Listed are 9 films that contain silicon with their work function and density of states near the Fermi level, as calculated in GPAW with WC. The crystal structures had been relaxed with LDA beforehand.

| crystal | crystal structure | film | work function (eV) | DOS within 0.2 eV of the Fermi level (states/eV per atom) |
|---|---|---|---|---|
| BaSi2(11-20) | – | 10 Å, Ba at the surface | 3.2 | 0.31 |
| ZnSiAsP(11-20) | R3m | 5.7 Å | 5.3 | 0.32 |
| Ba3Sr2Si10(11-20) | – | 10 Å, Sr at the surface | 3.6 | 0.34 |
| Ba3La2Si10(11-20) | – | 10 Å, La at the surface | 3.9 | 0.45 |
| Ba3Sc2Si10(11-20) | – | 10 Å, Sc at the surface | 4.7 | 0.50 |
| MoSiGe(110) | I4mm | 9.1 Å | 4.3 | 0.53 |
| TiVSi4(010) | Amm2 | 5.1 Å | 4.5 | 0.72 |
| ZrVSi2(100) | Pmn2_1 | 7.3 Å | 4.0 | 0.85 |
| TiSiGe(010) | Fdd2 | 8.6 Å | 3.9 | 0.89 |

Sorting by work function gave no clear order in density of states near the Fermi level. Of the crystals listed, TiSiGe(010) had the highest density of states near the Fermi level, 0.89 states/eV per atom, and BaSi2(11-20) the lowest density of states near the Fermi level, 0.31 states/eV per atom.